**Exercise: comparing net spin moments per atom across crystals that contain manganese**

The values in the table are not measured but calculated: net spin moments per atom for 13 crystals that contain manganese, obtained with optB88-vdW in VASP. The structures were not relaxed with the same method: that step was done earlier with PBE. No calculation is needed for the mean atomic mass, which is determined by the formula alone. It is worth remembering that calculations like these do not show which of the crystals can be made. Some exist only on paper.

| crystal | net moment per atom (μB) | mean atomic mass (u) |
|---|---|---|
| MnCoNi5Pt (Pmmm) | 1.016 | 75.3 |
| Mn2Ni5 (Immm) | 1.420 | 57.6 |
| MnCrCd2Pt2 (Cm) | 0.000 | 120.3 |
| MnAl4Ag (I4/mmm) | 0.183 | 45.1 |
| TiMnO3 (R3c) | 1.000 | 30.2 |
| Ti2MnNiO6 (R3) | 0.700 | 30.5 |
| Mn6GaAuC2 (P4/mmm) | 1.418 | 62.0 |
| MnNiGe (Pnma) | 0.988 | 62.1 |
| MnAl4Au (I422) | 0.338 | 60.0 |
| Mn3SnN (R-3m) | 0.000 | 59.5 |
| Mn6AlGaC2 (Fm-3m) | 0.773 | 45.0 |
| MnZn (CsCl type) | 0.000 | 60.2 |
| Mn3Ni3AsP2 (P-62m) | 0.822 | 53.1 |

The mean atomic mass is 45.1 u for MnAl4Ag and 45.0 u for Mn6AlGaC2, nearly the same. The net spin moment per atom, however, is 0.183 μB for the first and 0.773 μB for the second. Knowing the mean atomic mass of a crystal here tells us little about its net spin moment per atom. The 5 crystals that contain nickel have a mean net spin moment per atom of 0.989 μB. The others have a mean of 0.464 μB.